Gap between filled and empty levels and substitution energy for a set of point defects in crystals that contain vanadium

The values of gap between filled and empty levels and substitution energy in this table are calculated, not measured. They come from HSE06 runs in the unnamed plane-wave code for 10 point defects in crystals that contain vanadium.

| crystal | crystal structure | defect | gap between filled and empty levels (eV) | substitution energy (eV) |
|---|---|---|---|---|
| CaV2O5 | Pmmn | N-doped, cell of 32 atoms | 2.910 | 3.619 |
| ScV2AgO7 | C2 | Nb-doped, cell of 33 atoms | 3.602 | -0.654 |
| Ta2VO6 | P4_2/mnm | F-doped, cell of 36 atoms | 0.921 | 0.768 |
| BiVO4 | I4_1/amd | S-doped, cell of 36 atoms | 3.591 | 2.945 |
| LuVO4 | I4_1/amd | S-doped, cell of 36 atoms | 3.514 | 4.002 |
| ScVO4 | I4_1/amd | Se-doped, cell of 36 atoms | 2.893 | 4.875 |
| LaVO4 | P2_1/c | Hf-doped, cell of 24 atoms | 2.234 | 1.431 |
| CaV2O6 | C2/m | S-doped, cell of 54 atoms | 3.369 | 2.854 |
| MgVO3 | Cmcm | S-doped, cell of 40 atoms | 3.330 | 3.565 |
| Sr3V2O8 | R-3m | P-doped, cell of 52 atoms | 1.770 | 6.202 |

In this set, the substitution energy does not follow the gap between filled and empty levels in any clear way. A similar gap between filled and empty levels does not mean a similar substitution energy. Nb-doped ScV2AgO7 has 3.602 eV and -0.654 eV, while S-doped BiVO4 has 3.591 eV and 2.945 eV. Of all entries, Nb-doped ScV2AgO7 shows the largest gap between filled and empty levels (3.602 eV). The smallest gap between filled and empty levels belongs to F-doped Ta2VO6 (0.921 eV). All defects here carry no charge. Atoms are exchanged with the pure elements in computing their energies.